We tabulate the maximum atomic spin moment and band gap for 7 crystals of space group P6_3/mmc. Every entry was calculated. The method is HSE06, and the program is VASP. All structures had been relaxed with r2SCAN before this step.

```json
[
  {"crystal": "RbVBr3", "max. spin moment of an atom (μB)": 2.7, "band gap (eV)": 3.244},
  {"crystal": "CsNiCl3", "max. spin moment of an atom (μB)": 1.6, "band gap (eV)": 4.120},
  {"crystal": "BaMnO3", "max. spin moment of an atom (μB)": 2.9, "band gap (eV)": 2.824},
  {"crystal": "RbNiCl3", "max. spin moment of an atom (μB)": 1.6, "band gap (eV)": 4.011},
  {"crystal": "RbFeCl3", "max. spin moment of an atom (μB)": 3.6, "band gap (eV)": 3.038},
  {"crystal": "RbCoCl3", "max. spin moment of an atom (μB)": 2.7, "band gap (eV)": 3.064},
  {"crystal": "YFeO3", "max. spin moment of an atom (μB)": 4.2, "band gap (eV)": 2.054}
]
```

The maximum atomic spin moment mostly falls as the band gap grows. A few crystals may break this pattern. RbFeCl3 and BaMnO3 go against this tendency. RbFeCl3 has the larger band gap, 3.038 eV against 2.824 eV. Yet its maximum atomic spin moment is larger, 3.6 μB against 2.9 μB.

The 4 crystals that contain chlorine have a mean band gap of 3.558 eV. The remaining crystals average 2.707 eV. The largest band gap belongs to CsNiCl3, with 4.120 eV. The smallest belongs to YFeO3, with 2.054 eV.